The table lists the formation energy, density and volume per atom of 13 crystals of four elements, calculated with PET-MAD-S 1.6 in UPET 0.3.1.

| crystal | formation energy (eV/atom) | density (g/cm³) | volume per atom (Å³) |
|---|---|---|---|
| CsSrBrCl2 (P4mm) | -2.5578 | 3.174 | 38.9 |
| Li2MgGeSe4 (I-42m) | -1.0550 | 3.680 | 24.1 |
| Mg3CdTe3Se (Pmm2) | -1.0236 | 4.165 | 32.2 |
| MgSnSeC (R3m) | 0.3116 | 4.410 | 22.0 |
| Si5GeSn2C4 (Pm) | 0.6746 | 4.598 | 15.0 |
| AlGa4SbN6 (P3m1) | -0.5199 | 5.787 | 12.2 |
| MgZn5Hg2Te8 (P3m1) | -0.5366 | 5.969 | 30.8 |
| TiTaVSi6 (P2) | -0.4752 | 6.120 | 13.5 |
| GaIn2Sb2As (C2) | -0.0211 | 6.831 | 25.0 |
| TiTaAlC (R3m) | -0.7163 | 7.921 | 14.0 |
| Hf3Nb5C5N3 (Amm2) | -1.1270 | 9.946 | 11.5 |
| W2MoSi3Ge3 (I4mm) | -0.1371 | 9.974 | 14.2 |
| TaW2Mo2C5 (P-6m2) | -0.2469 | 12.438 | 10.7 |

Of all entries, the density was highest for TaW2Mo2C5 (12.438 g/cm³) and lowest for CsSrBrCl2 (3.174 g/cm³). Where the density was higher, the volume per atom was usually smaller. One exception was MgZn5Hg2Te8: its density was higher than that of MgSnSeC (5.969 g/cm³ against 4.410 g/cm³), yet its volume per atom was larger (30.8 Å³ against 22.0 Å³). Although the volume per atom was larger for MgZn5Hg2Te8, its mean atomic mass of 110.82 u, against 58.50 u for MgSnSeC, made it the denser of the two. For the crystals that contain selenium, 3 in all, the mean density came to 4.085 g/cm³. The others averaged 7.276 g/cm³.